## A table of bulk modulus, Young's modulus and volume per atom for crystals that contain tin

Using PET-MAD-S 1.6 in UPET 0.3.1, we calculated the bulk modulus, Young's modulus and volume per atom of 19 crystals that contain tin, and the results are listed below. The column for mean atomic mass is taken from the formula of each crystal, not from the calculations.

| crystal | structure | bulk modulus (GPa) | Young's modulus (GPa) | mean atomic mass (u) | volume per atom (Å³) |
|---|---|---|---|---|---|
| K2SnI6 | Fm-3m | 12 | 13 | 106.48 | 42.6 |
| GeSnPb2 | P3m1 | 40 | 42 | 151.44 | 35.3 |
| SnPb4Te5 | I4/mmm | 39 | 52 | 158.55 | 34.6 |
| ZnCdSn2Sb4 | I-4 | 42 | 53 | 112.78 | 33.1 |
| Sn5PbTe6 | C2/m | 38 | 52 | 130.53 | 33.0 |
| Sn2TeSe | P4/mmm | 43 | 58 | 111.00 | 30.1 |
| Ge8Sn4Te8SeS3 | P3m1 | 29 | 49 | 93.83 | 27.6 |
| SiSn | P-3m1 | 55 | 67 | 73.40 | 27.0 |
| NaSn3 | Cu3Au type | 40 | 43 | 94.78 | 26.1 |
| Si4Ge6SnPb | Pmm2 | 66 | 95 | 72.84 | 23.9 |
| MoSn3S8 | R-3m | 41 | 63 | 59.05 | 23.6 |
| Si5GeSn2 | P3m1 | 68 | 90 | 56.31 | 23.6 |
| SnSiO4 | F-43m | 122 | 67 | 35.13 | 22.2 |
| InAg5AuSn | I2_12_12_1 | 78 | 47 | 121.23 | 18.7 |
| LiMgAgSn | F-43m | 56 | 48 | 64.46 | 18.6 |
| Sc3SnC | Pm-3m | 95 | 179 | 53.12 | 18.5 |
| Si3GeSnC3 | Pm | 98 | 140 | 38.95 | 15.3 |
| Si4SnC3 | P3m1 | 146 | 230 | 33.39 | 13.8 |
| Si5SnN8 | Pm | 190 | 245 | 26.51 | 11.3 |

There is a general tendency for the bulk modulus to be lower in crystals whose volume per atom is larger. Counterexample: GeSnPb2, volume per atom 35.3 Å³, bulk modulus 40 GPa, against Ge8Sn4Te8SeS3, volume per atom 27.6 Å³, bulk modulus 29 GPa. The volume per atom is larger for GeSnPb2, the bulk modulus higher. Another pair that does not follow the trend is Sn2TeSe and NaSn3. The larger volume per atom belongs to Sn2TeSe, 30.1 Å³ against 26.1 Å³, but Sn2TeSe has the higher bulk modulus, 43 GPa against 40 GPa. On average, the bulk modulus is 106 GPa for the 7 crystals that contain silicon, and 46 GPa for the others. Of all entries, Si5SnN8 has the highest bulk modulus at 190 GPa, and K2SnI6 has the lowest bulk modulus at 12 GPa. Keep in mind that a calculation like this cannot show whether each crystal can be made. Some are known only on paper.